## Change in volume per atom and distance to the site's neighbours across a set of platinum-doped crystals

The table lists the change in volume per atom and distance to the site's neighbours of 8 platinum-doped crystals, all calculated with PBE in the unnamed code.

| crystal | crystal structure | defect | change in volume (%) | mean distance to neighbours (Å) |
|---|---|---|---|---|
| In2Au | antifluorite | Pt-doped, cell of 24 atoms | -1.1 | 2.819 |
| Cu8Ag3AuSn4 | Cm | Pt-doped, cell of 32 atoms | -0.7 | 2.816 |
| Co3IrSi4 | R3 | Pt-doped, cell of 32 atoms | 0.4 | 2.634 |
| Fe2Ni | I4/mmm | Pt-doped, −2% biaxial strain in the (001) plane, cell of 27 atoms | 1.0 | 2.566 |
| LuCu5 | F-43m | Pt-doped, cell of 24 atoms | 1.5 | 2.557 |
| FeNi2 | I4/mmm | Pt-doped, cell of 27 atoms | 1.7 | 2.560 |
| NiPdSi | P-62m | Pt-doped, cell of 27 atoms | 1.9 | 2.417 |
| CoSi | CsCl type | Pt-doped, cell of 32 atoms | 2.6 | 2.532 |

Pt-doped In2Au has the largest distance to the site's neighbours in the table, 2.819 Å, while Pt-doped NiPdSi has the smallest, 2.417 Å. As the change in volume per atom goes up, the distance to the site's neighbours mostly goes down. Pt-doped FeNi2 breaks this: its change in volume per atom is larger than that of Pt-doped LuCu5, 1.7 % against 1.5 %, yet its distance to the site's neighbours is larger, 2.560 Å against 2.557 Å. For the 3 crystals that contain nickel, the mean distance to the site's neighbours comes to 2.514 Å. The others average 2.672 Å.